Calculated with r2SCAN in the unnamed code, the gap between filled and empty levels and outward shift of the neighbours of 7 oxygen vacancies are set out below.

```json
[
  {"crystal": "SiO2", "crystal structure": "P6_322", "defect": "O vacancy (site 2 of 2), cell of 35 atoms", "gap between filled and empty levels (eV)": 5.92, "mean outward shift of neighbours (Å)": -0.355},
  {"crystal": "Mg2ZnO3", "crystal structure": "P-3m1", "defect": "O vacancy (next to 3 Mg and 3 Zn), cell of 23 atoms", "gap between filled and empty levels (eV)": 2.41, "mean outward shift of neighbours (Å)": -0.039},
  {"crystal": "YAlIn2O6", "crystal structure": "R3", "defect": "O vacancy (site 2 of 2), cell of 39 atoms", "gap between filled and empty levels (eV)": 2.20, "mean outward shift of neighbours (Å)": 0.022},
  {"crystal": "Ba2LaTaO6", "crystal structure": "R-3", "defect": "O vacancy, cell of 29 atoms", "gap between filled and empty levels (eV)": 0.51, "mean outward shift of neighbours (Å)": 0.008},
  {"crystal": "TiSiN2O", "crystal structure": "Cc", "defect": "O vacancy, cell of 39 atoms", "gap between filled and empty levels (eV)": 1.91, "mean outward shift of neighbours (Å)": -0.212},
  {"crystal": "MgZnO2", "crystal structure": "Pmc2_1", "defect": "O vacancy (site 2 of 2), cell of 31 atoms", "gap between filled and empty levels (eV)": 2.66, "mean outward shift of neighbours (Å)": -0.119},
  {"crystal": "CaTiO3", "crystal structure": "cubic perovskite", "defect": "O vacancy, cell of 39 atoms", "gap between filled and empty levels (eV)": 0.00, "mean outward shift of neighbours (Å)": 0.051}
]
```

The outward shift of the neighbours ranges from -0.355 Å for the O vacancy in SiO2 to 0.051 Å for the O vacancy in CaTiO3. On the whole, a larger gap between filled and empty levels goes with a smaller outward shift of the neighbours. The tendency does not hold for the O vacancy in Mg2ZnO3 and the O vacancy in TiSiN2O. Here the crystal with the larger gap between filled and empty levels, the O vacancy in Mg2ZnO3 (2.41 eV against 1.91 eV), has the larger outward shift of the neighbours (-0.039 Å against -0.212 Å).